Calculated ionisation energy and minimum direct gap for films that contain caesium

The table lists ionisation energy and minimum direct gap for 11 films that contain caesium, calculated with PBE+D3(BJ) in CP2K 2026.2. Structural relaxation was performed separately, with PBE.

| crystal | crystal structure | film | ionisation energy (eV) | minimum direct gap (eV) |
|---|---|---|---|---|
| Cs2O(11-20) | R-3m | 10.7 Å | 2.08 | 0.6 |
| Cs2PbCl6(111) | Fm-3m | 12.5 Å | 7.00 | 1.7 |
| CsKSnCl6(110) | F-43m | 11.1 Å | 7.29 | 2.6 |
| CsH(110) | CsCl type | 21.8 Å | 2.80 | 2.6 |
| CsGaS2(001) | C2/c | 13.8 Å | 5.21 | 2.6 |
| CsBiF6(11-20) | R-3 | 8.2 Å | 9.63 | 2.8 |
| CsLiTeO4(100) | I-4 | 6.0 Å | 5.71 | 3.1 |
| Cs2TeC2SN2(100) | – | 8 Å, Te at the surface | 5.06 | 3.6 |
| Cs2SeC2SN2(100) | – | 8 Å, Se at the surface | 5.27 | 3.9 |
| CsCSN(100) | – | 8 Å, S at the surface | 5.38 | 4.1 |
| Cs2C2SN2O(100) | – | 8 Å, O at the surface | 5.23 | 4.2 |

From these data, no systematic connection between ionisation energy and minimum direct gap can be stated.